**Minimum direct gaps computed for crystals that contain hafnium**

We used GPAW with RPBE to calculate the minimum direct gaps of 9 crystals that contain hafnium, and the table summarizes what came out. All structures were relaxed with PBE before these calculations. The mean atomic mass needs no calculation, as it follows from the formula alone.

```
crystal	minimum direct gap (eV)	mean atomic mass (u)
HfSi2O6 (C222)	5.355	36.74
HfO2 (Pca2_1)	4.650	70.16
ZrHf3O8 (I-42m)	4.560	62.89
ZrHf2TiO8 (P-42m)	3.426	52.01
HfTiO4 (P2/c)	2.944	48.39
ZrHfPb2O6 (P4mm)	2.458	78.01
HfTiPb2O6 (Pmm2)	2.428	73.68
KHf2AlS5O (Amm2)	1.389	59.94
HfTiAlCuO6 (R3)	1.083	41.29
```

We see no clear connection between the mean atomic mass and the minimum direct gap among these crystals. HfSi2O6 stands out with the largest minimum direct gap, 5.355 eV, whereas the smallest value, 1.083 eV, is found for HfTiAlCuO6.